**Point defects in crystals that contain zinc compared by maximum atomic spin moment and maximum gap near the Fermi level**

We ran r2SCAN calculations in the unnamed plane-wave code for 8 point defects in crystals that contain zinc, and the table gives their maximum atomic spin moment and maximum gap near the Fermi level.

| crystal | crystal structure | defect | max. spin moment of an atom (μB) | max. gap near the Fermi level (eV) |
|---|---|---|---|---|
| MgZnO2 | R-3m | Zn vacancy, cell of 51 atoms | 0.11 | 3.5 |
| ZnH2O2 | – | Ni-doped, sheet, cell of 45 atoms | 1.68 | 2.3 |
| InGaZnO4 | R3m | Na-doped, cell of 49 atoms | 0.18 | 2.0 |
| ZnSiO3 | Imm2 | 5.56% N | 0.53 | 1.7 |
| ZnS | R3m | 5% Sb | 0.31 | 1.3 |
| ZnSnP2 | I-42d | Mo-doped, cell of 40 atoms | 1.26 | 0.8 |
| ZnO | zinc blende | P-doped, cell of 32 atoms | 0.28 | 0.6 |
| ZnCu2GeS4 | I-42m | 3.12% Cl | 0.20 | 0.3 |

Of all entries, the Zn vacancy in MgZnO2 has the largest maximum gap near the Fermi level (3.5 eV) and ZnCu2GeS4 with 3.12% Cl the smallest maximum gap near the Fermi level (0.3 eV). For these crystals, the maximum gap near the Fermi level and the maximum atomic spin moment show no evident connection. The 5 crystals that contain oxygen have a mean maximum gap near the Fermi level of 2.0 eV. The others average 0.8 eV.